Here 18 crystals that contain iron are compared by their density, Debye temperature, elastic constant C11 and elastic constant C12, each value calculated with PET-OMat-S as implemented in UPET 0.3.1.

| crystal | structure | density (g/cm³) | elastic Debye temperature (K) | C11 (GPa) | C12 (GPa) |
|---|---|---|---|---|---|
| MnFe2Co | P4/mmm | 8.290 | 475 | 269.30 | 170 |
| FeNi4Pd2Pt | P4mm | 11.363 | 370 | 239.55 | 137 |
| FePd | WC type | 9.723 | 346 | 238.00 | 132 |
| Fe2CoNi2 | R3m | 8.585 | 397 | 278.13 | 130 |
| Fe3Au | Cu3Au type | 11.294 | 262 | 147.20 | 118 |
| LaFe2BiO6 | R3 | 7.264 | 417 | 247.09 | 116 |
| FeNiSi4 | R-3m | 4.806 | 429 | 209.80 | 114 |
| Mn3Fe8Co | R32 | 9.028 | 563 | 356.23 | 101 |
| MnFe3Co2Pd2 | P4mm | 8.899 | 393 | 234.71 | 97 |
| NbFeBi | half-Heusler | 10.509 | 315 | 306.68 | 92 |
| VFeAs2 | P-3m1 | 7.134 | 376 | 155.72 | 91 |
| Hf6FeTeS | P-6 | 12.326 | 258 | 169.95 | 88 |
| CaFe2PbO6 | P4/mmm | 6.460 | 501 | 224.11 | 86 |
| MnFeSe2 | P-3m1 | 6.890 | 335 | 162.81 | 74 |
| Hf3Fe8W | P3m1 | 12.020 | 330 | 204.10 | 66 |
| FeCu5Sn6 | R-3 | 7.880 | 240 | 96.92 | 57 |
| FeRhBiAs | P3m1 | 9.821 | 217 | 94.16 | 44 |
| FeHgSb2 | P-3m1 | 9.327 | 189 | 82.88 | 27 |

Next, set elastic constant C12 against elastic constant C11. On the whole, the crystals with a higher elastic constant C12 are those with a higher elastic constant C11. Compare Fe3Au with CaFe2PbO6. With 118 GPa against 86 GPa, Fe3Au has the higher elastic constant C12, and still its elastic constant C11 is lower: 147.20 GPa against 224.11 GPa. The 3 crystals that contain nickel have a mean elastic constant C12 of 127 GPa. The others average 91 GPa.